# Computed formation energy, density, band gap and mean nearest-neighbour distance of crystals of four elements

We calculated the formation energy, density, band gap and mean nearest-neighbour distance of 11 crystals of four elements with r2SCAN. The runs were done in VASP. The table below collects the results.

```
crystal     structure  formation energy (eV/atom)  density (g/cm³)  band gap (eV)  mean nearest-neighbour distance (Å)
Mg5HgTe3S3       P3m1                     -1.0574             3.90          0.728                                 2.58
ZrHfTi2Se8       C222                     -1.2377             5.52          0.000                                 2.57
TiVSiGe          Pmmm                     -0.3514             5.77          0.000                                 2.53
BeSn2PbAs4        I-4                     -0.0152             5.70          0.000                                 2.46
TiMo2SnS8        C2/m                     -0.7822             4.14          0.000                                 2.43
SiSnPbC            Pm                      0.8493             6.70          0.000                                 2.37
ZnCu2PbS4        Ama2                     -0.4293             5.33          0.000                                 2.34
Ba2LaSbO6         R-3                     -2.9314             6.50          4.844                                 2.19
CaZr2PbO6        Cmmm                     -3.1454             6.35          3.397                                 2.19
ZrSn2Pb3O9         Cm                     -2.0053             8.56          3.559                                 2.12
Al2B4P5N         C222                     -0.2009             2.83          0.646                                 1.93
```

A higher formation energy usually goes with a smaller band gap in this set. An exception appears for Al2B4P5N and ZrHfTi2Se8. Their formation energies are -0.2009 eV/atom and -1.2377 eV/atom, so the formation energy of Al2B4P5N is higher. Their band gaps are 0.646 eV and 0.000 eV, so the band gap of Al2B4P5N is larger. The mean formation energy is -2.6940 eV/atom over the 3 crystals that contain oxygen. It is -0.4031 eV/atom over the remaining crystals.